## Fermi velocity and density of states near the Fermi level for a set of crystals that contain iridium

This table gives Fermi velocity and density of states near the Fermi level for 13 crystals that contain iridium. None of these values are measured. They come from r2SCAN calculations carried out in GPAW. All structures used here were first relaxed with PBEsol. The mean atomic mass in the table is not a result of the calculations. It follows directly from the formula.

| crystal | mean atomic mass (u) | mean Fermi velocity (×10⁵ m/s) | DOS within 0.2 eV of the Fermi level (states/eV per atom) |
|---|---|---|---|
| FeIr2Sn (Heusler) | 139.75 | 2.680 | 1.078 |
| AlIr2W (Heusler) | 148.82 | 2.730 | 1.266 |
| CuIr (P4/mmm) | 127.88 | 3.611 | 1.444 |
| Co2Ir (CdI2 type) | 103.36 | 3.720 | 1.011 |
| PtIr (CsCl type) | 193.65 | 3.777 | 1.399 |
| NiIr2Ru (P3m1) | 136.05 | 3.783 | 1.125 |
| NiIrSi (half-Heusler) | 93.00 | 3.806 | 0.780 |
| Cu2Ir (I4/mmm) | 106.44 | 3.978 | 0.820 |
| VIr3 (Cu3Au type) | 156.90 | 5.293 | 0.469 |
| Al2PtIr (P4/mmm) | 110.32 | 5.623 | 0.377 |
| IrW (Pmma) | 188.03 | 6.091 | 0.584 |
| IrRu (R-3m) | 146.64 | 7.445 | 0.861 |
| LiIn2Ir (Heusler) | 107.20 | 9.551 | 0.342 |

Crystals with a higher Fermi velocity mostly have a lower density of states near the Fermi level, though this is a tendency and not a strict rule. The trend does not hold for PtIr and FeIr2Sn. The Fermi velocity is 3.777 ×10⁵ m/s for PtIr and 2.680 ×10⁵ m/s for FeIr2Sn, while the density of states near the Fermi level is 1.399 states/eV per atom and 1.078 states/eV per atom respectively, so the density of states near the Fermi level of PtIr is higher.